## Indium-doped crystals that contain antimony: gap between filled and empty levels and substitution energy

The table lists the gap between filled and empty levels and substitution energy of 10 indium-doped crystals that contain antimony, calculated with PBE in VASP.

```
crystal     crystal structure                             defect  gap between filled and empty levels (eV)  substitution energy (eV)
BaZnSbF                P4/nmm         In-doped, cell of 32 atoms                                     0.000                      0.35
Al2SbAs                 P-4m2         In-doped, cell of 32 atoms                                     0.605                      0.34
SrHfSb2Te2               P4mm         In-doped, cell of 24 atoms                                     0.000                      0.28
Ga2SbAs                 P-4m2         In-doped, cell of 32 atoms                                     0.034                      0.23
Ga3SbAs2                I-4m2         In-doped, cell of 30 atoms                                     0.000                      0.20
Al3GaSb4                  R3m         In-doped, cell of 32 atoms                                     0.501                      0.17
LiSn2SbO6                  R3         In-doped, cell of 30 atoms                                     0.000                      0.16
GaSb              zinc blende         In-doped, cell of 32 atoms                                     0.000                      0.16
AlGa3Sb4                   Pm         In-doped, cell of 32 atoms                                     0.000                      0.16
BiSbTe3                     –  In-doped, sheet, cell of 20 atoms                                     0.531                      0.06
```

For these crystals, the gap between filled and empty levels does not follow the substitution energy in any clear way. The substitution energy ranges from 0.06 eV for In-doped BiSbTe3 to 0.35 eV for In-doped BaZnSbF.